Maximum shift of a host atom and outward shift of the neighbours of point defects in crystals that contain aluminium

Below are 18 point defects in crystals that contain aluminium with their maximum shift of a host atom and outward shift of the neighbours, calculated with PBEsol using VASP.

<table>
<tr><th>crystal</th><th>crystal structure</th><th>defect</th><th>max. shift of a host atom (Å)</th><th>mean outward shift of neighbours (Å)</th></tr>
<tr><td>InAlSb2</td><td>P-4m2</td><td>Sb vacancy, +1% biaxial strain in the (001) plane, cell of 31 atoms</td><td>0.73</td><td>-0.21</td></tr>
<tr><td>Al6AsP5</td><td>P3m1</td><td>Al vacancy (site 3 of 6), cell of 47 atoms</td><td>0.20</td><td>-0.17</td></tr>
<tr><td>GaAlSb2</td><td>P3m1</td><td>Ga-on-Sb antisite (next to 3 Al and 1 Ga), cell of 36 atoms</td><td>0.21</td><td>-0.16</td></tr>
<tr><td>AlIr</td><td>CsCl type</td><td>Ir vacancy, cell of 31 atoms</td><td>0.12</td><td>-0.12</td></tr>
<tr><td>ScAl2GaN4</td><td>Pm</td><td>N vacancy (next to 1 Al, 1 Ga and 2 Sc), cell of 31 atoms</td><td>0.19</td><td>-0.10</td></tr>
<tr><td>Al9CuAg2</td><td>P4/mmm</td><td>Al vacancy (site 3 of 4), cell of 23 atoms</td><td>0.29</td><td>-0.07</td></tr>
<tr><td>AlGa2AsP2</td><td>Cm</td><td>P-on-As antisite, cell of 36 atoms</td><td>0.07</td><td>-0.06</td></tr>
<tr><td>GaAlN2</td><td>P-4m2</td><td>N vacancy (next to 4 Ga), cell of 31 atoms</td><td>0.07</td><td>-0.06</td></tr>
<tr><td>AlAg</td><td>WC type</td><td>Ag vacancy, +0.8% biaxial strain in the (0001) plane, cell of 35 atoms</td><td>0.09</td><td>-0.06</td></tr>
<tr><td>Sc2Ta2Al3</td><td>P6/mmm</td><td>Ta-on-Al antisite, cell of 28 atoms</td><td>0.04</td><td>0.00</td></tr>
<tr><td>Al2Ni</td><td>CdI2 type</td><td>Al vacancy, cell of 26 atoms</td><td>0.06</td><td>0.01</td></tr>
<tr><td>Al2GaAs2P</td><td>P3m1</td><td>Al-on-As antisite (next to 1 Al and 3 Ga), cell of 24 atoms</td><td>0.15</td><td>0.06</td></tr>
<tr><td>AlGa2P3</td><td>P3m1</td><td>Ga-on-P antisite (site 1 of 6), cell of 36 atoms</td><td>0.13</td><td>0.07</td></tr>
<tr><td>ScAlInN3</td><td>P3m1</td><td>Sc-on-Al antisite, −1.5% biaxial strain in the (0001) plane, cell of 24 atoms</td><td>0.09</td><td>0.07</td></tr>
<tr><td>AlGaIn2P4</td><td>P3m1</td><td>Al-on-P antisite (next to 1 Al and 3 In), cell of 32 atoms</td><td>0.28</td><td>0.10</td></tr>
<tr><td>Sc2AlIn2N5</td><td>R3m</td><td>In-on-Al antisite, cell of 40 atoms</td><td>0.12</td><td>0.11</td></tr>
<tr><td>Al3InSb4</td><td>Amm2</td><td>Sb-on-Al antisite (site 2 of 2), cell of 32 atoms</td><td>0.28</td><td>0.26</td></tr>
<tr><td>Al3InAsN3</td><td>P3m1</td><td>As-on-Al antisite (next to 1 N), +3% biaxial strain in the (0001) plane, cell of 32 atoms</td><td>1.23</td><td>1.23</td></tr>
</table>

The range of outward shift of the neighbours runs from -0.21 Å for the Sb vacancy in InAlSb2 up to 1.23 Å for the As-on-Al antisite in Al3InAsN3. The maximum shift of a host atom does not follow the outward shift of the neighbours in any clear way. Averaged over the 6 crystals that contain indium, the outward shift of the neighbours is 0.26 Å. For the others it is -0.06 Å.